The band gap and minimum optical phonon frequency given here for 6 crystals of space group P2/m that contain oxygen were obtained by calculation, using PBEsol as implemented in Quantum ESPRESSO. Unlike the other columns, the mean atomic mass was not calculated but taken from the formula of each crystal.

| crystal | band gap (eV) | mean atomic mass (u) | min. optical phonon at Γ (cm⁻¹) |
|---|---|---|---|
| Si3SnO8 | 3.00 | 27.58 | 172 |
| SiGe2SnO8 | 1.73 | 35.00 | 144 |
| HfGe3O8 | 1.56 | 43.70 | 110 |
| PtSnO4 | 0.46 | 62.96 | 127 |
| GaInAg2O4 | 0.34 | 58.03 | 70 |
| NaLiO4 | 0.00 | 15.65 | 96 |

Crystals with a larger band gap mostly have a higher minimum optical phonon frequency as well, though not in every case. Compare HfGe3O8 with PtSnO4. Although HfGe3O8 has the larger band gap (1.56 eV, against 0.46 eV for PtSnO4), its minimum optical phonon frequency of 110 cm⁻¹ is lower than the 127 cm⁻¹ of PtSnO4. The highest minimum optical phonon frequency in the table belongs to Si3SnO8, at 172 cm⁻¹. The lowest belongs to GaInAg2O4, at 70 cm⁻¹. The 3 crystals that contain tin have a mean minimum optical phonon frequency of 148 cm⁻¹, and the others one of 92 cm⁻¹. As a rule, PBEsol gives band gaps that lie below the measured ones.